### Density and volume per atom for a set of crystals of space group P6/mmm

The density and volume per atom in the following table are calculated values. They were obtained with TPSS in VASP for 14 crystals of space group P6/mmm. You do not need a calculation for the mean atomic mass: it is determined by the formula alone.

| crystal | mean atomic mass (u) | density (g/cm³) | volume per atom (Å³) |
|---|---|---|---|
| CaGa2 | 60 | 4.4 | 22.7 |
| In2Ni3Au | 100 | 10.0 | 16.6 |
| TlBi2 | 207 | 10.9 | 31.7 |
| TlSb2 | 149 | 8.7 | 28.7 |
| Sn | 119 | 7.1 | 27.6 |
| YbPt5 | 191 | 17.6 | 18.0 |
| PtPb | 201 | 14.1 | 23.6 |
| NbB2 | 38 | 6.8 | 9.3 |
| In | 115 | 7.1 | 27.0 |
| YMn6Sn6 | 87 | 8.3 | 17.3 |
| BaSi2 | 64 | 4.3 | 24.7 |
| TlAs2 | 118 | 8.5 | 23.0 |
| YMn6Ge6 | 66 | 7.8 | 13.9 |
| HfPt6Si6 | 117 | 12.5 | 15.5 |

In most cases, the crystals whose mean atomic mass is higher are also those whose density is higher. Sn and In2Ni3Au go against this tendency. The mean atomic mass is 119 u for Sn and 100 u for In2Ni3Au, so it is higher for Sn, but the density of Sn is lower: 7.1 g/cm³ compared with 10.0 g/cm³.

Sn is less dense than In2Ni3Au although its atoms are heavier. The reason is that they take up more room, 27.6 Å³ per atom against 16.6 Å³, and density is the mean atomic mass divided by the volume per atom. Likewise, TlSb2 has a higher mean atomic mass than HfPt6Si6 (149 u and 117 u), although the density of TlSb2, 8.7 g/cm³, is lower than the 12.5 g/cm³ found for HfPt6Si6. Although the atoms of TlSb2 are heavier than those of HfPt6Si6, they occupy more space (28.7 Å³ per atom against 15.5 Å³). Since density is mean atomic mass over volume per atom, this explains why TlSb2 has the lower density.